The table below lists the density and volume per atom of 10 crystals that contain vanadium, which we calculate with PET-OMAD-S in UPET 0.3.1.

```
crystal      structure  density (g/cm³)  volume per atom (Å³)
V2O5            P2_1/c            3.085                13.987
Ta3VC4          P2_1/m           12.764                10.437
Nb2V2CN3            Cm            7.298                 9.719
V2N              P-31m            6.319                10.151
Ta3Nb2VN6         P321           10.879                10.985
TiVC2             R-3m            5.519                 9.240
HfV2       cubic Laves            9.903                15.672
Li2VBiO6            R3            5.622                10.923
VBi2AsO8           I-4            7.346                12.656
NbV2Si6           C222            5.103                13.136
```

Comparing the volume per atom with the density, we see no consistent pattern in this table. The relation used here is simple: density is mean atomic mass over volume per atom, and the factor 1.6605 converts u per Å³ into g/cm³. Ta3Nb2VN6 and Li2VBiO6 have nearly the same volume per atom, 10.985 Å³ and 10.923 Å³, but their density differs clearly: 10.879 g/cm³ against 5.622 g/cm³.